Table of distance to the site's neighbours and change in volume per atom for silver-doped crystals that contain sulfur

This table contains distance to the site's neighbours and change in volume per atom of 12 silver-doped crystals that contain sulfur, computed at the PET-OMAD-S level with UPET 0.3.1.

```
crystal,crystal structure,defect,mean distance to neighbours (Å),change in volume (%)
SnPb2S3,P2_1/m,"Ag-doped, cell of 24 atoms",2.83,-2.9
SrPb3Se2S2,R-3m,"Ag-doped, cell of 32 atoms",2.94,-2.3
MgZn2CdS4,P3m1,"Ag-doped, cell of 32 atoms",2.45,-0.7
CuSbS2,Pnma,"Ag-doped, cell of 32 atoms",2.53,-1.0
MgHgS2,Cm,"Ag-doped, cell of 32 atoms",2.49,0.0
ZnS,R3m,"Ag-doped, cell of 30 atoms",2.45,1.2
ZnCdSeS,Pmm2,"Ag-doped, cell of 32 atoms",2.53,-0.7
Cd2SnSeS2,I4mm,"Ag-doped, cell of 30 atoms",2.75,-2.3
CdZnS2,P-4m2,"Ag-doped, cell of 32 atoms",2.48,-0.6
Cd4Te2SeS,R3m,"Ag-doped, cell of 32 atoms",2.64,-0.6
Cu2HgSnS4,I-42m,"Ag-doped, cell of 32 atoms",2.49,-0.9
ZnHgTeS,P3m1,"Ag-doped, cell of 32 atoms",2.50,-0.8
```

Where the distance to the site's neighbours is larger, the change in volume per atom is usually smaller. Not all crystals follow this pattern. For Ag-doped Cd4Te2SeS, the distance to the site's neighbours is 2.64 Å and thus larger than the 2.49 Å of Ag-doped Cu2HgSnS4, while the change in volume per atom of Ag-doped Cd4Te2SeS (-0.6 %) is larger than that of Ag-doped Cu2HgSnS4 (-0.9 %). A second departure is seen between Ag-doped MgHgS2 and Ag-doped MgZn2CdS4. The distance to the site's neighbours is larger for Ag-doped MgHgS2 (2.49 Å) than for Ag-doped MgZn2CdS4 (2.45 Å), whereas the change in volume per atom is larger for Ag-doped MgHgS2 (0.0 %) than for Ag-doped MgZn2CdS4 (-0.7 %). The mean distance to the site's neighbours is 2.71 Å for the 4 crystals that contain selenium and 2.53 Å for all others.